Maximum zone-centre phonon frequencies without LO shift for crystals that contain arsenic

For 6 crystals that contain arsenic, the table gives the maximum zone-centre phonon frequencies without LO shift, as calculated with MS2 in VASP. The mean atomic mass is not a calculated result. It follows from the formula.

| crystal | structure | max. phonon at Γ, no LO shift (cm⁻¹) | mean atomic mass (u) |
|---|---|---|---|
| InAs | rock salt | 114 | 94.87 |
| GaAs | rock salt | 161 | 72.32 |
| AlAs | rock salt | 168 | 50.95 |
| WAs2 | I4/mmm | 202 | 111.23 |
| InAs | zinc blende | 208 | 94.87 |
| ScAs | zinc blende | 262 | 59.94 |

Range of the maximum zone-centre phonon frequency without LO shift: from 114 cm⁻¹ for InAs (rock salt) to 262 cm⁻¹ for ScAs. No clear link between maximum zone-centre phonon frequency without LO shift and mean atomic mass is visible here. In the series AlAs 168 cm⁻¹, GaAs 161 cm⁻¹, InAs (rock salt) 114 cm⁻¹, one element moves down its group, and the maximum zone-centre phonon frequency without LO shift falls at each step.